# Maximum gap near the Fermi level and substitution energy of selenium-doped crystals that contain sulfur

The maximum gap near the Fermi level and substitution energy of 9 selenium-doped crystals that contain sulfur were calculated with r2SCAN in the unnamed plane-wave code, and the results are collected in the following table.

| crystal | crystal structure | defect | max. gap near the Fermi level (eV) | substitution energy (eV) |
|---|---|---|---|---|
| Pb3TeS2 | P-3m1 | Se-doped, cell of 24 atoms | 0.6 | -0.36 |
| CuInS2 | I-42d | Se-doped, cell of 32 atoms | 0.6 | 2.46 |
| In2S3 | R-3c | Se-doped, cell of 40 atoms | 0.9 | 0.28 |
| Nb2W2MoS10 | – | Se-doped, sheet, cell of 30 atoms | 1.2 | 0.40 |
| Cu2AgPS4 | Pmn2_1 | Se-doped, cell of 32 atoms | 1.4 | 0.39 |
| CdAg2SiS4 | Pmn2_1 | Se-doped, cell of 32 atoms | 1.4 | 0.34 |
| ZnS | R3m | Se-doped, cell of 30 atoms | 1.6 | 3.98 |
| Hg3S2Cl2 | I2_13 | Se-doped, cell of 28 atoms | 2.4 | -0.07 |
| SrS | rock salt | Se-doped, cell of 54 atoms | 2.9 | 0.28 |

Neither a rising nor a falling trend of the substitution energy with the maximum gap near the Fermi level can be identified in these data.

Only neutral defects are treated, and their energies assume that atoms are exchanged with the pure elements.